**Computed values of volume per atom, minimum optical phonon frequency and birefringence for crystals that contain oxygen**

The following table gives 6 crystals that contain oxygen together with their volume per atom, minimum optical phonon frequency and birefringence, as obtained from r2SCAN+D3(BJ) calculations run in the unnamed plane-wave code. Unlike the other columns, the mean atomic mass needs no calculation of this kind, since it is fixed by the formula.

| crystal | volume per atom (Å³) | min. optical phonon at Γ (cm⁻¹) | birefringence, extraordinary less ordinary index | mean atomic mass (u) |
|---|---|---|---|---|
| GeO2 (P6_222) | 16.23 | −117.5 | 0.01 | 35 |
| SrPtTeO6 (P312) | 14.07 | 130.6 | −0.39 | 56 |
| SrBiAsO6 (P312) | 14.06 | 108.4 | −0.31 | 52 |
| Y2O3 (P-3m1) | 13.40 | 142.7 | −0.05 | 45 |
| ZrO2 (P4_2/mnm) | 12.78 | 110.7 | 0.13 | 41 |
| Sc2GaInO6 (R3) | 11.34 | 157.1 | −0.05 | 37 |

A higher birefringence and a lower mean atomic mass tend to go together in these crystals, even if not every crystal fits the pattern. ZrO2 and GeO2 are an example that does not fit. Although the birefringence of ZrO2 is higher (0.13, versus 0.01 for GeO2), its mean atomic mass is higher (41 u, versus 35 u).

When reading the phonon table, keep in mind that negative frequencies are really imaginary ones, listed with a minus sign. Their presence tells us that the structure, as given here, is not stable.